## Crystals of space group P6_3/mmc, with calculated minimum direct gap, minimum optical phonon frequency, formation energy and maximum zone-centre phonon frequency without LO shift

The following 6 crystals of space group P6_3/mmc were calculated with PBEsol in VASP, and the table reports their minimum direct gap, minimum optical phonon frequency, formation energy and maximum zone-centre phonon frequency without LO shift.

| crystal | minimum direct gap (eV) | min. optical phonon at Γ (cm⁻¹) | formation energy (eV/atom) | max. phonon at Γ, no LO shift (cm⁻¹) |
|---|---|---|---|---|
| ZnWN2 | 1.574 | 50 | -0.43 | 727.1 |
| RbBr | 4.112 | 32 | -1.81 | 94.3 |
| LiAlC | 2.125 | -119 | 0.07 | 746.9 |
| SrClF | 5.402 | 73 | -3.23 | 313.5 |
| K3P | 0.352 | 59 | -0.22 | 171.2 |
| CuScO2 | 2.345 | 52 | -2.44 | 740.2 |

The highest formation energy in the table belongs to LiAlC (0.07 eV/atom), and the lowest to SrClF (-3.23 eV/atom). There is a general tendency for the formation energy to decrease as the minimum direct gap increases, with some departures from it. RbBr and CuScO2 run counter to this tendency. RbBr has the larger minimum direct gap of the two, 4.112 eV against 2.345 eV, but a higher formation energy, -1.81 eV/atom against -2.44 eV/atom.

In the table of phonon frequencies, negative values denote imaginary frequencies. Where these appear, the structure is not stable in the form given.